The work function and net spin moment per atom of 13 films that contain cobalt were obtained from LDA calculations performed with VASP and are collected in the table. The crystal structures had been relaxed beforehand with PBEsol.

```
crystal          crystal structure                     film  work function (eV)  net moment per atom (μB)
AlCoCu3(001)                     –  10 Å, Co at the surface                 4.9                     0.179
MnCdCoSi(110)                 P4mm                    5.8 Å                 4.7                     0.791
SrCo2P2(101)                I4/mmm                    3.5 Å                 4.8                     0.295
MnCoSi(100)                   Pnma                    8.4 Å                 4.4                     1.182
Fe4Co(001)                  I4/mmm                   21.1 Å                 4.4                     2.276
CoPdGe(100)                 P4/nmm                    8.9 Å                 5.0                     0.192
AlCoPt(100)                   I4mm                    4.1 Å                 4.8                     0.563
CoNiPd2(110)                  Pmmm                    8.5 Å                 5.4                     0.796
CoCu2(001)                  I4/mmm                   11.0 Å                 5.0                     0.485
CaCo2As2(101)               I4/mmm                    3.7 Å                 4.7                     0.000
Zn2Co3Pt15(111)                  –  11 Å, Zn at the surface                 5.7                     0.386
Co2B(101)                   I4/mcm                    4.8 Å                 5.2                     0.650
FeCo(010)                     Cmmm                    6.0 Å                 5.3                     2.144
```

No clear relation between the net spin moment per atom and the work function is apparent in this table. The largest net spin moment per atom in the table is found for Fe4Co(001) (2.276 μB), and the smallest for CaCo2As2(101) (0.000 μB).